The following table collects elastic constant C33 and maximum zone-centre phonon frequency without LO shift for 11 crystals of space group I-4m2. These are calculated values, obtained with PBEsol using the unnamed code.

```
crystal	C33 (GPa)	max. phonon at Γ, no LO shift (cm⁻¹)
ZrTiNb2N4	677.0	614
Hf2TiNbN4	649.0	574
Ga3In2N5	229.4	650
NbAlAgRu	219.0	302
CaCoNiSi2	190.2	378
AlCuAg2	170.6	236
CaCoNiGe2	159.7	280
GaIn2As2P	92.7	312
Ga2AgAsSe2	91.2	265
Ga2InSb3	72.9	208
LiIn2BiSe2	31.6	350
```

There is a tendency in the table for the maximum zone-centre phonon frequency without LO shift to be higher where the elastic constant C33 is higher. AlCuAg2 and LiIn2BiSe2 are one example that goes against this tendency. AlCuAg2 has the higher elastic constant C33 (170.6 GPa against 31.6 GPa), but its maximum zone-centre phonon frequency without LO shift is lower: 236 cm⁻¹ against 350 cm⁻¹. Among the crystals in the table, Ga3In2N5 has the highest maximum zone-centre phonon frequency without LO shift (650 cm⁻¹), and Ga2InSb3 has the lowest maximum zone-centre phonon frequency without LO shift (208 cm⁻¹). Among the crystals, 3 contain nitrogen. Their mean maximum zone-centre phonon frequency without LO shift is 613 cm⁻¹, against 291 cm⁻¹ for the other crystals.